For 10 crystals of space group P4mm, density and volume per atom as calculated with r2SCAN+rVV10 using VASP 6.6.1. Unlike the other columns, mean atomic mass follows directly from the formula.

| crystal | density (g/cm³) | volume per atom (Å³) | mean atomic mass (u) |
|---|---|---|---|
| SrTiO3 | 5.116 | 11.911 | 37 |
| LaFeO3 | 6.753 | 11.938 | 49 |
| MgZn2CdO4 | 5.558 | 12.380 | 41 |
| SnPbO3 | 9.099 | 13.647 | 75 |
| CdGeO2 | 6.559 | 13.738 | 54 |
| ZnGeO2 | 4.920 | 14.345 | 43 |
| CdCuPb2O4 | 8.657 | 15.690 | 82 |
| CuSn3O4 | 6.173 | 16.263 | 60 |
| ZnSn3O4 | 5.920 | 17.022 | 61 |
| CdSn3O4 | 6.423 | 17.210 | 67 |

Density is highest for SnPbO3 (9.099 g/cm³) and lowest for ZnGeO2 (4.920 g/cm³). On the whole, the higher the density, the higher the mean atomic mass.

An exception is LaFeO3: its density is higher than that of ZnSn3O4 (6.753 g/cm³ against 5.920 g/cm³), yet its mean atomic mass is lower (49 u against 61 u). The volume per atom explains the lower density of ZnSn3O4 relative to LaFeO3: 17.022 Å³ versus 11.938 Å³, enough to outweigh its heavier atoms. 3 crystals contain zinc. Their mean density is 5.466 g/cm³, that of the others 6.969 g/cm³.